**The density of states near the Fermi level and net spin moment per atom of crystals that contain manganese from calculation**

The following table reports calculated values of the density of states near the Fermi level and net spin moment per atom for 9 crystals that contain manganese, obtained at the r2SCAN level in VASP. The structures had been optimised beforehand with PBE, a different method from that of the present calculations.

```json
[
  {"crystal": "Mn4AlGaP4 (C2/m)", "DOS within 0.2 eV of the Fermi level (states/eV per atom)": 0.594, "net moment per atom (μB)": 0.76},
  {"crystal": "MnFe4Ni3Pd2 (P4mm)", "DOS within 0.2 eV of the Fermi level (states/eV per atom)": 0.678, "net moment per atom (μB)": 1.88},
  {"crystal": "Mn2Al4GaNi (Pmmm)", "DOS within 0.2 eV of the Fermi level (states/eV per atom)": 0.362, "net moment per atom (μB)": 0.71},
  {"crystal": "Mn2ZnAl4Ni (Pmmm)", "DOS within 0.2 eV of the Fermi level (states/eV per atom)": 0.384, "net moment per atom (μB)": 0.70},
  {"crystal": "MnGa (P4/mmm)", "DOS within 0.2 eV of the Fermi level (states/eV per atom)": 0.492, "net moment per atom (μB)": 1.42},
  {"crystal": "Mn2HgGe (Pmmm)", "DOS within 0.2 eV of the Fermi level (states/eV per atom)": 0.667, "net moment per atom (μB)": 1.79},
  {"crystal": "Mn2Al4NiAg (Pmmm)", "DOS within 0.2 eV of the Fermi level (states/eV per atom)": 0.445, "net moment per atom (μB)": 0.70},
  {"crystal": "CsMn2P2 (I4/mmm)", "DOS within 0.2 eV of the Fermi level (states/eV per atom)": 0.589, "net moment per atom (μB)": 0.85},
  {"crystal": "Mn2HgSn (Pmmm)", "DOS within 0.2 eV of the Fermi level (states/eV per atom)": 0.613, "net moment per atom (μB)": 1.96}
]
```

- Taken together, the entries show the net spin moment per atom growing with the density of states near the Fermi level in most cases, so that a higher density of states near the Fermi level mostly goes with a larger net spin moment per atom.
- One departure from the trend concerns Mn4AlGaP4 and MnGa. Although the density of states near the Fermi level of Mn4AlGaP4 is higher, at 0.594 states/eV per atom compared with 0.492 states/eV per atom, its net spin moment per atom is smaller, 0.76 μB against 1.42 μB.
- A mean density of states near the Fermi level of 0.446 states/eV per atom is found for the 4 crystals that contain aluminium, whereas the others reach an average of 0.608 states/eV per atom.
- Of the crystals in the table, MnFe4Ni3Pd2 has the highest density of states near the Fermi level, at 0.678 states/eV per atom, while Mn2Al4GaNi has the lowest, at 0.362 states/eV per atom.